Covered here: 15 films with (110) faces that contain nickel, each with its maximum atomic spin moment, work function and density of states near the Fermi level as calculated by PBE in the unnamed code.

```
crystal            crystal structure                     film  max. spin moment of an atom (μB)  work function (eV)  DOS within 0.2 eV of the Fermi level (states/eV per atom)
Ni2PdPt(110)                    Pmmm                    8.7 Å                               0.9                 5.2                                                       1.62
NiPt(110)                     P4/mmm                    9.6 Å                               0.8                 5.3                                                       1.59
MnFeNi(110)                     I4mm                    6.9 Å                               3.6                 4.3                                                       1.16
Fe4Ni(110)                      I4/m                    9.0 Å                               2.9                 4.0                                                       1.13
NiMoSi(110)             half-Heusler                    7.9 Å                               0.6                 4.7                                                       1.07
Cr2Ni5Mo3Si5(110)                  –  10 Å, Cr at the surface                               3.3                 4.5                                                       1.02
FeNi(110)                     P4/mmm                    8.7 Å                               3.0                 4.6                                                       0.89
Fe5Ni4Pt(110)                   Pmmm                    8.4 Å                               3.0                 4.9                                                       0.89
Al2CoNi(110)                  P4/mmm                    4.1 Å                               0.0                 4.8                                                       0.80
MnFeCoNi(110)                   P4mm                    6.1 Å                               3.6                 4.7                                                       0.75
Al6Co5Ni5Cu4(110)                  –  10 Å, Cu at the surface                               1.2                 4.8                                                       0.72
Al5CoNi4(110)                   P4/m                    4.6 Å                               0.2                 4.4                                                       0.65
Mn4Al6Co5Ni5(110)                  –  10 Å, Mn at the surface                               3.4                 4.8                                                       0.64
MnAl2Ni(110)                  P4/mmm                    9.9 Å                               2.9                 4.6                                                       0.56
MnAlNiSi(110)                  F-43m                    8.0 Å                               3.0                 4.6                                                       0.39
```

Values of density of states near the Fermi level range from 0.39 states/eV per atom for MnAlNiSi(110) up to 1.62 states/eV per atom for Ni2PdPt(110). Sorted by work function, the crystals fall in no recognizable order of density of states near the Fermi level. Averaged over the 3 crystals that contain platinum, the density of states near the Fermi level is 1.37 states/eV per atom. For the rest, it is 0.81 states/eV per atom.